The table lists the mean nearest-neighbour distance and lattice thermal conductivity at 300 K of 8 crystals that contain aluminium, calculated with r2SCAN in the unnamed code.

| crystal | mean nearest-neighbour distance (Å) | lattice thermal conductivity at 300 K (W/(m K)) |
|---|---|---|
| AlGa2InAs4 (P3m1) | 2.4779 | 21 |
| Al2Ga3N5 (Imm2) | 1.9094 | 96 |
| GaAlAs2 (Pmn2_1) | 2.4538 | 37 |
| AlN (NiAs type) | 2.0346 | 52 |
| AlIn2Sb3 (P3m1) | 2.7506 | 14 |
| AlGa2In2N5 (I-4m2) | 1.9848 | 79 |
| Al3GaSb4 (R3m) | 2.6675 | 40 |
| AlGa3P4 (P3m1) | 2.3614 | 64 |

Of all entries, the mean nearest-neighbour distance was largest for AlIn2Sb3 (2.7506 Å) and smallest for Al2Ga3N5 (1.9094 Å). As a tendency, crystals with a larger mean nearest-neighbour distance showed a lower lattice thermal conductivity at 300 K. Al3GaSb4 and AlGa2InAs4 went against this. Al3GaSb4 had the larger mean nearest-neighbour distance, 2.6675 Å against 2.4779 Å, but its lattice thermal conductivity at 300 K, 40 W/(m K), was higher than the 21 W/(m K) of AlGa2InAs4.